**On the gap between filled and empty levels and maximum shift of a host atom of point defects in crystals that contain oxygen**

Each of the 9 point defects in crystals that contain oxygen in the table has been treated with PBE in the unnamed code, and the gap between filled and empty levels and maximum shift of a host atom given there are the results of these calculations.

| crystal | crystal structure | defect | gap between filled and empty levels (eV) | max. shift of a host atom (Å) |
|---|---|---|---|---|
| ZrO2 | P2_1/c | O vacancy (3-fold site), cell of 23 atoms | 0.646 | 0.1 |
| LiNbO3 | R3c | Nb-on-Li antisite, cell of 40 atoms | 0.130 | 0.2 |
| Mg2ZnCdO4 | Cm | Zn vacancy (site 1 of 2), cell of 31 atoms | 0.000 | 0.2 |
| HfO2 | P2_1/c | Hf interstitial, cell of 25 atoms | 0.341 | 0.3 |
| Cs2O | R-3m | Cs vacancy, cell of 35 atoms | 0.000 | 0.4 |
| Hf3TiO8 | I-42m | Hf vacancy (8-fold site), cell of 23 atoms | 0.000 | 0.5 |
| InCu7O4 | C2/m | In-on-Cu antisite (site 3 of 4), cell of 24 atoms | 0.190 | 0.5 |
| ZrTi3O8 | Cm | O interstitial, cell of 49 atoms | 2.354 | 0.7 |
| LiInSnO4 | Pmc2_1 | In vacancy, cell of 27 atoms | 0.000 | 1.6 |

Across these crystals, maximum shift of a host atom and gap between filled and empty levels appear to vary independently of one another.